Table of band gap, electron affinity and surface energy for films that contain barium

This entry gives the calculated band gap, electron affinity and surface energy for 9 films that contain barium, obtained with PBE in VASP.

| crystal | crystal structure | film | band gap (eV) | electron affinity (eV) | surface energy (J/m²) |
|---|---|---|---|---|---|
| BaAu2PbO4(010) | C2/m | 7.6 Å | 0.2 | 4.603 | 0.281 |
| BaMnO3(11-20) | P6_3/mmc | 5.8 Å | 0.4 | 3.711 | 0.722 |
| Ba2S3(110) | I4_1md | 6.5 Å | 1.7 | 2.282 | 0.426 |
| BaSrO2(110) | P4/mmm | 8.2 Å | 1.8 | 1.201 | 0.353 |
| BaSnS2(010) | P2_1/c | 6.2 Å | 2.0 | 1.938 | 0.175 |
| Ba2LaNbO6(010) | C2/m | 9.2 Å | 2.1 | 2.927 | 1.035 |
| Ba2LaTaO6(010) | C2/m | 12.3 Å | 2.3 | 2.557 | 0.995 |
| BaI2(010) | Pnma | 8.2 Å | 3.7 | 2.976 | 0.106 |
| BaWO4(001) | I4_1/a | 12.9 Å | 4.5 | 2.438 | 0.337 |

The table reveals no clear link between the surface energy and the band gap.